Table: lattice parameter a and effective electron mass for crystals of space group P2 that contain oxygen

Here we collect 10 crystals of space group P2 that contain oxygen and their lattice parameter a and effective electron mass. Every value was calculated with PBE, using GPAW.

| crystal | a (Å) | electron mass (mₑ) |
|---|---|---|
| Na6BiSbO8 | 5.629 | 0.43 |
| SiGeSnO6 | 5.420 | 0.48 |
| SnSiO4 | 5.856 | 0.53 |
| ZrSiO4 | 6.125 | 0.63 |
| SiGePbO6 | 5.499 | 0.65 |
| ZrHf2TiO8 | 5.609 | 0.96 |
| MgCdMo2O8 | 4.897 | 1.59 |
| ZrHfSi2O8 | 5.325 | 1.63 |
| MgCdWMoO8 | 4.903 | 1.90 |
| TiSiCO6 | 4.794 | 2.56 |

There is a rough trend that the effective electron mass is smaller where the lattice parameter a is larger. ZrSiO4 and Na6BiSbO8 go the other way. Although the lattice parameter a of ZrSiO4 (6.125 Å) is larger than that of Na6BiSbO8 (5.629 Å), the effective electron mass of ZrSiO4 (0.63 mₑ) is larger than that of Na6BiSbO8 (0.43 mₑ). Of all crystals in the table, ZrSiO4 has the largest lattice parameter a (6.125 Å) and TiSiCO6 the smallest lattice parameter a (4.794 Å). If we split the table, the 3 crystals that contain zirconium average 5.686 Å in lattice parameter a, and the remaining ones 5.285 Å.